# Computed volume per atom, minimum direct gap and density of crystals that contain nitrogen

The table below holds calculated values of volume per atom, minimum direct gap and density for 6 crystals that contain nitrogen. All of them come from LAK runs in VASP.

| crystal | structure | volume per atom (Å³) | minimum direct gap (eV) | density (g/cm³) |
|---|---|---|---|---|
| YAlIn2N4 | Cm | 15.228 | 1.598 | 5.47 |
| Sc2AlN3 | C2/m | 10.601 | 1.585 | 4.15 |
| YAlN2 | P3m1 | 14.519 | 3.125 | 4.11 |
| BN | zinc blende | 5.964 | 9.706 | 3.45 |
| BN | wurtzite | 5.975 | 9.217 | 3.45 |
| Li4NF | R-3m | 9.934 | 1.110 | 1.69 |

Crystals with a larger volume per atom mostly have a higher density as well. Li4NF and BN (zinc blende) go against this tendency: Li4NF has the larger volume per atom (9.934 Å³ against 5.964 Å³), yet its density is lower (1.69 g/cm³ against 3.45 g/cm³). The relation we use is simple: density equals mean atomic mass over volume per atom. In units of u and Å³, a factor of 1.6605 turns this into g/cm³.